Calculations with r2SCAN in VASP gave the density and volume per atom shown here. The set covers 13 crystals of space group Amm2.

| crystal | density (g/cm³) | volume per atom (Å³) |
|---|---|---|
| NbAlRu | 7.90 | 15.491 |
| CuAg6Pt7 | 15.58 | 15.804 |
| Ga2In2SbP3 | 4.84 | 25.033 |
| W4Si7Ge | 10.20 | 13.631 |
| AlGaIn2Sb4 | 5.26 | 32.076 |
| MgCd | 5.43 | 20.902 |
| K2PdBr3Cl | 3.34 | 32.634 |
| AlGa3BiAs3 | 5.58 | 24.919 |
| ZrHfTi6N8 | 6.81 | 10.192 |
| Ag7Au2Sn3 | 10.67 | 19.527 |
| Ni2Pd4Sn3 | 10.26 | 16.166 |
| CsAg2IBrCl | 4.50 | 36.321 |
| WMo | 14.67 | 15.840 |

Top of the range in density: CuAg6Pt7, 15.58 g/cm³. Bottom: K2PdBr3Cl, 3.34 g/cm³. In most cases, where the volume per atom is larger, the density is lower.

The trend fails for Ag7Au2Sn3 against ZrHfTi6N8. Volume per atom: 19.527 Å³ and 10.192 Å³. Density: 10.67 g/cm³ and 6.81 g/cm³. The density of Ag7Au2Sn3 is higher despite the larger volume per atom. Density equals mean atomic mass divided by volume per atom. Ag7Au2Sn3 has more volume per atom than ZrHfTi6N8. But its atoms are heavier on average, 125.4 u against 41.8 u. So Ag7Au2Sn3 is denser. Split the table by whether the crystals contain gallium. The 3 that do have a mean density of 5.23 g/cm³. The others have 8.94 g/cm³.